## Computed lattice parameter a and density for crystals of the CsCl type that contain lead

For 8 crystals of the CsCl type that contain lead, the lattice parameter a and density given in the table were obtained from PBE calculations performed with VASP. The mean atomic mass is not a calculated result but follows directly from the chemical formula.

```
crystal  a (Å)  mean atomic mass (u)  density (g/cm³)
PbTe     3.995                   167             8.72
PbSe     3.780                   143             8.80
PbS      3.650                   120             8.15
LiPb     3.567                   107             7.83
TaPb     3.491                   194            15.17
MoPb     3.413                   152            12.66
RePb     3.371                   197            17.06
CoPb     3.310                   133            12.19
```

The density ranges from 7.83 g/cm³ for LiPb to 17.06 g/cm³ for RePb. In general, a higher mean atomic mass goes along with a higher density in this set. For PbTe and CoPb the tendency does not hold. With 167 u, the mean atomic mass of PbTe is higher than the 133 u of CoPb, yet its density, 8.72 g/cm³, is lower than 12.19 g/cm³. The atoms of PbTe take up more room than those of CoPb (31.9 Å³ against 18.1 Å³ per atom), and this outweighs their greater mass, so that PbTe is the less dense of the two. The density shows no monotonic trend along the series PbS 8.15 g/cm³, PbSe 8.80 g/cm³, PbTe 8.72 g/cm³, where only one element changes, moving down its group.